### Table of maximum shift of a host atom, defect formation energy and outward shift of the neighbours for point defects in crystals that contain aluminium

Scope: 7 point defects in crystals that contain aluminium. Quantities: maximum shift of a host atom, defect formation energy and outward shift of the neighbours. Method: MACE-MPA-0, run in MACE.

| crystal | crystal structure | defect | max. shift of a host atom (Å) | defect formation energy (eV) | mean outward shift of neighbours (Å) |
|---|---|---|---|---|---|
| AlGaIn2As4 | P3m1 | In-on-Ga antisite, cell of 32 atoms | 0.159 | 0.18 | 0.11 |
| Al6Ga | C2/m | Al vacancy (next to 12 Al), cell of 34 atoms | 0.055 | 0.67 | -0.04 |
| AlGa5PN5 | R3 | P-on-N antisite (site 3 of 3), cell of 24 atoms | 0.292 | 1.75 | 0.27 |
| Al2CoRh | P4/mmm | Al vacancy, cell of 31 atoms | 0.071 | 3.02 | -0.02 |
| VAlHN2 | P-6m2 | V vacancy, +2% biaxial strain in the (0001) plane, cell of 34 atoms | 0.410 | 4.26 | 0.38 |
| ScAl2GaN4 | Pm | Al vacancy (site 2 of 2), cell of 31 atoms | 0.614 | 6.83 | 0.45 |
| AlGaO3 | R32 | Al vacancy, cell of 39 atoms | 0.199 | 11.83 | 0.17 |

The extremes of maximum shift of a host atom are 0.614 Å for the Al vacancy in ScAl2GaN4 and 0.055 Å for the Al vacancy in Al6Ga. The ordering by maximum shift of a host atom and the ordering by outward shift of the neighbours are identical for all crystals in the table. The 3 crystals that contain nitrogen have a mean maximum shift of a host atom of 0.439 Å. The others average 0.121 Å.

Conventions: neutral defects, atoms exchanged with the pure elements.